## Work function and mean nearest-neighbour distance of films that contain palladium

For 7 films that contain palladium I computed the work function and mean nearest-neighbour distance with PBE in VASP 6.6.1, and the results are collected in the table below.

```
crystal	crystal structure	film	work function (eV)	mean nearest-neighbour distance (Å)
CaMgPd2(110)	–	9 Å, Ca at the surface	2.86	2.75
LaPd2Si2(100)	I4/mmm	8.6 Å	3.93	2.58
LiPd2Sn(110)	–	9 Å, Sn at the surface	4.25	2.67
TiPdSi2(010)	P2_1/m	5.3 Å	4.35	2.45
Fe2CoPd(110)	P4/mmm	7.8 Å	4.61	2.46
CoPdSeO(11-20)	R3m	9.5 Å	5.00	2.02
CoPdO2(100)	R-3m	4.8 Å	5.05	1.90
```

The work function and the mean nearest-neighbour distance broadly run against each other here: where the first is larger, the second is usually smaller. One pair that goes against the trend is LiPd2Sn(110) and LaPd2Si2(100). The work function is 4.25 eV for LiPd2Sn(110) and 3.93 eV for LaPd2Si2(100), while the mean nearest-neighbour distance is 2.67 Å and 2.58 Å, so the mean nearest-neighbour distance of LiPd2Sn(110) is larger despite its larger work function. The work function is largest for CoPdO2(100), at 5.05 eV, and smallest for CaMgPd2(110), at 2.86 eV. Averaged over the 3 entries that contain cobalt, the work function is 4.89 eV, while the remaining crystals average 3.85 eV.